Calculated values of formation energies for 12 crystals that contain zirconium follow. Method: PBE. Program: GPAW 26.7.0. The mean atomic mass requires no calculation beyond the formula.

| crystal | formation energy (eV/atom) | mean atomic mass (u) |
|---|---|---|
| CeZr3O8 (Pm-3m) | −3.356 | 45 |
| Ba4ZrHf2TiO12 (I4mm) | −3.234 | 62 |
| Zr2HfNbO8 (I-4) | −3.132 | 48 |
| ZrHf2GeO8 (Pmm2) | −2.825 | 54 |
| Zr2HfN3 (P2_1/m) | −1.742 | 67 |
| ZrHfTiN3 (Imm2) | −1.684 | 60 |
| Zr3Hf3C2N4 (Amm2) | −1.515 | 74 |
| ZrNbN2 (P3m1) | −1.382 | 53 |
| ZrHf3Se8 (Immm) | −1.193 | 105 |
| Zr2CdHgS6 (R32) | −0.983 | 69 |
| ZrHfC (R3m) | −0.698 | 94 |
| ZrTa2Si6 (C222) | −0.507 | 69 |

In most cases, the mean atomic mass is higher where the formation energy is higher. ZrNbN2 runs against this: its formation energy is higher than that of Ba4ZrHf2TiO12 (−1.382 eV/atom against −3.234 eV/atom), yet its mean atomic mass is lower (53 u against 62 u). The same holds for ZrTa2Si6 against ZrHf3Se8: formation energy −0.507 eV/atom against −1.193 eV/atom, hence higher for ZrTa2Si6, while the mean atomic mass of ZrTa2Si6 (69 u) is lower than the 105 u of ZrHf3Se8. Averaged over the 4 crystals that contain oxygen, the formation energy is −3.137 eV/atom. Averaged over the others, it is −1.213 eV/atom. CeZr3O8 sits at the bottom in formation energy with −3.356 eV/atom. ZrTa2Si6 sits at the top with −0.507 eV/atom.

Caveat: makeability is not tested here, and some of these crystals exist only on paper.